## Crystals of space group P2/m: Young's modulus, Debye temperature and maximum zone-centre phonon frequency without LO shift

Let's start with the table. It has 16 crystals of space group P2/m, and the Young's modulus, Debye temperature and maximum zone-centre phonon frequency without LO shift for each come from calculations with PBE in the unnamed code.

```json
[
  {"crystal": "Mg3Zn3N4", "Young's modulus (GPa)": 106.8, "elastic Debye temperature (K)": 439, "max. phonon at Γ, no LO shift (cm⁻¹)": 678.21},
  {"crystal": "Ca3Mg3N4", "Young's modulus (GPa)": 102.2, "elastic Debye temperature (K)": 519, "max. phonon at Γ, no LO shift (cm⁻¹)": 682.41},
  {"crystal": "ZrHf3O8", "Young's modulus (GPa)": 255.1, "elastic Debye temperature (K)": 495, "max. phonon at Γ, no LO shift (cm⁻¹)": 762.48},
  {"crystal": "TaVW2", "Young's modulus (GPa)": 203.8, "elastic Debye temperature (K)": 292, "max. phonon at Γ, no LO shift (cm⁻¹)": 275.93},
  {"crystal": "Zr3GeO8", "Young's modulus (GPa)": 244.0, "elastic Debye temperature (K)": 605, "max. phonon at Γ, no LO shift (cm⁻¹)": 750.41},
  {"crystal": "Pb4Te2SeS", "Young's modulus (GPa)": 64.1, "elastic Debye temperature (K)": 189, "max. phonon at Γ, no LO shift (cm⁻¹)": 148.12},
  {"crystal": "ZrSi3O8", "Young's modulus (GPa)": 379.1, "elastic Debye temperature (K)": 911, "max. phonon at Γ, no LO shift (cm⁻¹)": 885.75},
  {"crystal": "NbMo5", "Young's modulus (GPa)": 281.8, "elastic Debye temperature (K)": 436, "max. phonon at Γ, no LO shift (cm⁻¹)": 258.19},
  {"crystal": "Sc5InN6", "Young's modulus (GPa)": 328.0, "elastic Debye temperature (K)": 753, "max. phonon at Γ, no LO shift (cm⁻¹)": 622.59},
  {"crystal": "Zr2HfN3", "Young's modulus (GPa)": 372.8, "elastic Debye temperature (K)": 578, "max. phonon at Γ, no LO shift (cm⁻¹)": 505.30},
  {"crystal": "TiVW2", "Young's modulus (GPa)": 171.6, "elastic Debye temperature (K)": 302, "max. phonon at Γ, no LO shift (cm⁻¹)": 276.36},
  {"crystal": "NbVW2", "Young's modulus (GPa)": 208.1, "elastic Debye temperature (K)": 320, "max. phonon at Γ, no LO shift (cm⁻¹)": 274.72},
  {"crystal": "ReW3", "Young's modulus (GPa)": 378.7, "elastic Debye temperature (K)": 363, "max. phonon at Γ, no LO shift (cm⁻¹)": 208.73},
  {"crystal": "Ge4Te2SeS", "Young's modulus (GPa)": 99.6, "elastic Debye temperature (K)": 309, "max. phonon at Γ, no LO shift (cm⁻¹)": 171.64},
  {"crystal": "Sr3Mg3N4", "Young's modulus (GPa)": 83.3, "elastic Debye temperature (K)": 381, "max. phonon at Γ, no LO shift (cm⁻¹)": 690.11},
  {"crystal": "Al2CuAg", "Young's modulus (GPa)": 79.3, "elastic Debye temperature (K)": 295, "max. phonon at Γ, no LO shift (cm⁻¹)": 319.92}
]
```

Among these crystals, ZrSi3O8 has the highest Debye temperature, 911 K, while Pb4Te2SeS has the lowest, 189 K. There's a tendency here. Where the maximum zone-centre phonon frequency without LO shift is higher, the Debye temperature is usually higher as well. Not every crystal fits, though. ZrHf3O8 has a maximum zone-centre phonon frequency without LO shift of 762.48 cm⁻¹ against 622.59 cm⁻¹ for Sc5InN6, but its Debye temperature, at 495 K, is lower than the 753 K of Sc5InN6. The 3 crystals that contain oxygen have a mean Debye temperature of 670 K, and the rest have one of 398 K.